**Screening crystals that contain nitrogen by band gaps**

Here we give the band gaps for 9 crystals that contain nitrogen. These are calculated values, obtained with PBE+D2 in ABINIT. The crystal structures used here had been relaxed beforehand with PBEsol. The mean atomic mass column needs no calculation, since it is fixed by the formula of each crystal. As is usual for PBE+D2, the calculated band gaps tend to be smaller than measured ones.

```
crystal      structure  mean atomic mass (u)  band gap (eV)
Si3N4            I-43d                 20.04           4.14
Si3N4            Fd-3m                 20.04           3.44
BN            wurtzite                 12.41           5.25
Mg3CdI2N2         Cmm2                 58.39           1.00
CaMg2CdI2N2       Cmm2                 60.36           1.12
MgZnSi2N4           Pc                 25.24           3.57
Si5GeN8           R-3m                 23.22           2.51
Ge3N4            I-43d                 39.13           1.91
MgZn3Si4N8          P1                 27.80           3.50
```

On the whole, the higher the mean atomic mass, the smaller the band gap. The trend has exceptions. MgZnSi2N4 has a higher mean atomic mass than Si3N4 (Fd-3m) (25.24 u against 20.04 u), yet its band gap, 3.57 eV, is larger than that of Si3N4 (Fd-3m), 3.44 eV. The same kind of exception appears for MgZn3Si4N8 and Si5GeN8. With 27.80 u, MgZn3Si4N8 has a higher mean atomic mass than Si5GeN8, which has 23.22 u. Even so, the band gap of MgZn3Si4N8 (3.50 eV) is larger than that of Si5GeN8 (2.51 eV). Of all the crystals in the table, BN has the largest band gap (5.25 eV) and Mg3CdI2N2 has the smallest band gap (1.00 eV).